For 17 point defects in crystals that contain indium, we calculated the distance to the site's neighbours, maximum gap near the Fermi level and change in volume per atom with PBEsol, using the unnamed plane-wave code, and collect the results here.

```json
[
  {"crystal": "In2SiGeO7", "crystal structure": "Cm", "defect": "Sn-doped, cell of 44 atoms", "mean distance to neighbours (Å)": 1.95, "max. gap near the Fermi level (eV)": 2.319, "change in volume (%)": 1.435},
  {"crystal": "AlGa4InAs6", "crystal structure": "Cm", "defect": "Ge-doped, cell of 36 atoms", "mean distance to neighbours (Å)": 2.45, "max. gap near the Fermi level (eV)": 0.329, "change in volume (%)": 0.127},
  {"crystal": "Al5In3N8", "crystal structure": "Pm", "defect": "Ge-doped, cell of 32 atoms", "mean distance to neighbours (Å)": 1.92, "max. gap near the Fermi level (eV)": 1.407, "change in volume (%)": -1.363},
  {"crystal": "Al2GaInO6", "crystal structure": "R3", "defect": "Mo-doped, cell of 40 atoms", "mean distance to neighbours (Å)": 2.08, "max. gap near the Fermi level (eV)": 2.716, "change in volume (%)": 2.634},
  {"crystal": "Al2GaInSbAs3", "crystal structure": "P1", "defect": "25% Ge", "mean distance to neighbours (Å)": 2.47, "max. gap near the Fermi level (eV)": 0.271, "change in volume (%)": -1.399},
  {"crystal": "In2Si2O7", "crystal structure": "C2/m", "defect": "Hf-doped, cell of 33 atoms", "mean distance to neighbours (Å)": 2.09, "max. gap near the Fermi level (eV)": 2.818, "change in volume (%)": 1.307},
  {"crystal": "Al3In4Sb7", "crystal structure": "Cm", "defect": "Ge-doped, cell of 42 atoms", "mean distance to neighbours (Å)": 2.60, "max. gap near the Fermi level (eV)": 0.314, "change in volume (%)": -0.963},
  {"crystal": "Ga3InN4", "crystal structure": "P6_3mc", "defect": "Ge-doped, cell of 32 atoms", "mean distance to neighbours (Å)": 1.91, "max. gap near the Fermi level (eV)": 0.946, "change in volume (%)": 0.805},
  {"crystal": "ScInN2", "crystal structure": "Pmn2_1", "defect": "O-doped, cell of 32 atoms", "mean distance to neighbours (Å)": 2.16, "max. gap near the Fermi level (eV)": 1.377, "change in volume (%)": 0.653},
  {"crystal": "GaIn4P5", "crystal structure": "R3m", "defect": "Zn-doped, cell of 30 atoms", "mean distance to neighbours (Å)": 2.36, "max. gap near the Fermi level (eV)": 0.494, "change in volume (%)": -1.965},
  {"crystal": "GaIn2AsP2", "crystal structure": "Cc", "defect": "8.33% Sn", "mean distance to neighbours (Å)": 2.60, "max. gap near the Fermi level (eV)": 0.353, "change in volume (%)": 0.853},
  {"crystal": "Al5In2Sb6As", "crystal structure": "Cm", "defect": "Ga-doped, cell of 28 atoms", "mean distance to neighbours (Å)": 2.65, "max. gap near the Fermi level (eV)": 0.478, "change in volume (%)": -0.139},
  {"crystal": "MgInAg2F7", "crystal structure": "Imma", "defect": "Al-doped, cell of 44 atoms", "mean distance to neighbours (Å)": 1.82, "max. gap near the Fermi level (eV)": 1.235, "change in volume (%)": -2.719},
  {"crystal": "MgIn4HgS8", "crystal structure": "F-43m", "defect": "Au-doped, cell of 56 atoms", "mean distance to neighbours (Å)": 2.45, "max. gap near the Fermi level (eV)": 0.626, "change in volume (%)": -0.592},
  {"crystal": "Y3Al2GaIn2N8", "crystal structure": "Cm", "defect": "Zr-doped, cell of 32 atoms", "mean distance to neighbours (Å)": 2.24, "max. gap near the Fermi level (eV)": 1.037, "change in volume (%)": -1.766},
  {"crystal": "Ga3InP4", "crystal structure": "Amm2", "defect": "Mg-doped, cell of 32 atoms", "mean distance to neighbours (Å)": 2.46, "max. gap near the Fermi level (eV)": 1.009, "change in volume (%)": -0.497},
  {"crystal": "LiInO2", "crystal structure": "I4_1/amd", "defect": "25% Mg", "mean distance to neighbours (Å)": 2.14, "max. gap near the Fermi level (eV)": 1.387, "change in volume (%)": 2.087}
]
```

Across the table, maximum gap near the Fermi level and distance to the site's neighbours mostly move in opposite directions, a larger maximum gap near the Fermi level usually meaning a smaller distance to the site's neighbours. Despite a maximum gap near the Fermi level of 2.818 eV, larger than the 1.235 eV of Al-doped MgInAg2F7, Hf-doped In2Si2O7 has a distance to the site's neighbours of 2.09 Å, which is larger than the 1.82 Å of Al-doped MgInAg2F7.